Table of mean nearest-neighbour distance and density for crystals that contain cadmium

This table collects calculated mean nearest-neighbour distance and density for 9 crystals that contain cadmium, obtained with PET-OMAD-S in UPET. The mean atomic mass is fixed by the formula of each crystal. The calculations say nothing about whether each crystal can actually be made. Several of them are hypothetical.

```
crystal        structure  mean nearest-neighbour distance (Å)  density (g/cm³)  mean atomic mass (u)
Ca4Cd4As3PCl4      P-6m2                                2.648             3.81                    63
Zn3CdSe4              Cm                                2.464             5.45                    78
YCd4SbO4          P4/mmm                                2.315             6.85                    72
InCdPS               R3m                                2.524             4.80                    73
MgCd2Se3           I-4m2                                2.603             4.90                    81
Cd2HgTe3            Imm2                                2.814             6.51                   135
Cd2HgTe2S           Imm2                                2.686             6.36                   119
Zn2Cd2TeSeS2        Fmm2                                2.450             5.25                    78
Zn2CdS3             P3m1                                2.348             4.48                    57
```

The largest mean nearest-neighbour distance in the table belongs to Cd2HgTe3, at 2.814 Å, and the smallest to YCd4SbO4, at 2.315 Å. In general, the mean nearest-neighbour distance is larger where the mean atomic mass is higher. The tendency does not hold for Zn2Cd2TeSeS2 and Ca4Cd4As3PCl4. Although Zn2Cd2TeSeS2 has a higher mean atomic mass, 78 u against 63 u, its mean nearest-neighbour distance of 2.450 Å is smaller than the 2.648 Å of Ca4Cd4As3PCl4.